Crystals that contain tin: mean nearest-neighbour distance and density

6 crystals that contain tin listed. Their mean nearest-neighbour distance and density were calculated with r2SCAN, run in GPAW 26.7.0.

| crystal | mean nearest-neighbour distance (Å) | density (g/cm³) |
|---|---|---|
| Ta3Sn (Pm-3n) | 2.728 | 14.8 |
| SnPb3C2 (P-3m1) | 2.109 | 8.4 |
| Ge3SnO8 (P2) | 1.882 | 6.6 |
| HfTi2SnO8 (Imm2) | 1.974 | 6.3 |
| Si12GeSnC10 (Amm2) | 1.948 | 3.8 |
| Na6ZnSn2 (C2/m) | 2.964 | 2.9 |

Largest value of mean nearest-neighbour distance is for Na6ZnSn2 (2.964 Å). Smallest is for Ge3SnO8 (1.882 Å). No clear link between mean nearest-neighbour distance and density in this table.